### Calculated ionisation energy and surface energy for films that contain tantalum

Here you find 16 films that contain tantalum, each with its ionisation energy and surface energy. These numbers come from PBEsol calculations run in VASP.

| crystal | crystal structure | film | ionisation energy (eV) | surface energy (J/m²) |
|---|---|---|---|---|
| TaCuS3(001) | Pnma | 5.8 Å | 5.442 | 0.21 |
| TaNbO5(010) | Cm | 3.8 Å | 6.763 | 0.61 |
| Ta2O5(110) | Cmmm | 3.7 Å | 6.801 | 0.64 |
| TaAlO4(001) | C2/m | 6.2 Å | 6.874 | 0.88 |
| Ba2TaBiO6(010) | C2/m | 9.0 Å | 4.440 | 0.91 |
| TaNO(110) | C2/m | 11.1 Å | 6.483 | 0.93 |
| TaFeO4(001) | P2_1/c | 5.1 Å | 6.012 | 1.05 |
| TaSeN(001) | P2_1/c | 5.6 Å | 5.653 | 1.22 |
| YTaO4(100) | P2_1 | 10.2 Å | 6.818 | 1.22 |
| Li2TaNbO6(11-20) | R-3 | 7.7 Å | 6.963 | 1.24 |
| Ta2ZnO6(001) | C2 | 11.7 Å | 6.049 | 1.33 |
| TaPO5(100) | P4/nmm | 9.7 Å | 7.573 | 1.41 |
| TaBO4(110) | I4_1/amd | 8.8 Å | 8.011 | 1.71 |
| TaNbAs2(010) | Imm2 | 3.4 Å | 4.971 | 1.96 |
| TaSiC2(11-20) | R3m | 6.4 Å | 4.313 | 2.06 |
| TaSi3C4(11-20) | P3m1 | 6.3 Å | 4.653 | 2.36 |

The highest surface energy in the table belongs to TaSi3C4(11-20), with 2.36 J/m², and the lowest to TaCuS3(001), with 0.21 J/m². If you sort the crystals by ionisation energy, the surface energy does not rise or fall in any clear pattern.